Mean nearest-neighbour distance and surface energy of films that contain germanium

The table lists 9 films that contain germanium. For each crystal it gives the mean nearest-neighbour distance and surface energy. All values were calculated with MACE-MPA-0 in MACE 0.3.16.

```
crystal          crystal structure    film  mean nearest-neighbour distance (Å)  surface energy (J/m²)
NiPdSiGe(010)               Pmn2_1  11.5 Å                                2.384                   1.23
TiTaSiGe(100)                 Pmmn   7.2 Å                                2.565                   1.86
NiGe(100)                     Pnma   5.3 Å                                2.365                   1.41
MoSiGe(001)                   Cmcm   9.3 Å                                2.575                   1.54
NiPtSiGe(010)               P2_1/m   3.5 Å                                2.307                   1.01
GeSn2C(11-20)                  R3m   5.9 Å                                2.195                   0.32
Pd6SiGe2(10-10)              P-62m  11.6 Å                                2.505                   1.23
CoGe(001)                    P2_13   4.6 Å                                2.353                   1.24
RhGe(001)                    P2_13   7.3 Å                                2.519                   1.14
```

The highest surface energy belongs to TiTaSiGe(100), with 1.86 J/m². The lowest belongs to GeSn2C(11-20), with 0.32 J/m². Crystals with a larger mean nearest-neighbour distance mostly have a higher surface energy as well. This is a tendency, not a strict rule. An exception: RhGe(001) has a mean nearest-neighbour distance of 2.519 Å, above the 2.365 Å of NiGe(100). Its surface energy, 1.14 J/m², is lower than the 1.41 J/m² of NiGe(100).